The 15 crystals that contain rubidium in the table come with their maximum atomic spin moments. These are r2SCAN results from VASP. The crystal structures were relaxed beforehand with PBE+U. The column for mean atomic mass comes from the formula alone.

```
crystal       structure  max. spin moment of an atom (μB)  mean atomic mass (u)
Rb2VCuO4         Cmc2_1                               0.0                  43.7
RbVF5            Pmc2_1                               1.0                  33.1
Rb2V4O9          P4_2/m                               1.1                  34.6
Rb2Ta4Ni2O13       C2/m                               1.7                  58.1
Rb2V2Ga2O7         Imm2                               1.7                  40.3
Rb3VF6           I4/mmm                               1.9                  42.1
CsRb2CrF7        P4/mbm                               2.0                  44.4
RbYCrO4          P4/nmm                               2.0                  41.5
RbMnGaO4           Imm2                               2.8                  39.2
RbCr2F7            P2/m                               2.9                  32.2
Rb2Mn3PdO6          R3m                               3.5                  44.8
Rb4ZnFe3F12        R-3m                               3.7                  40.1
RbCrPO4          Pna2_1                               3.7                  33.2
RbTi3FeO8            Cm                               4.1                  31.8
Rb2MnInF6         P-3m1                               4.6                  45.5
```

- We see no clear pattern between maximum atomic spin moment and mean atomic mass in this set.
- The largest maximum atomic spin moment in the table belongs to Rb2MnInF6, at 4.6 μB. The smallest belongs to Rb2VCuO4, at 0.0 μB.
- Among the entries, 5 contain vanadium. Their maximum atomic spin moment averages 1.1 μB, while the other crystals average 3.1 μB.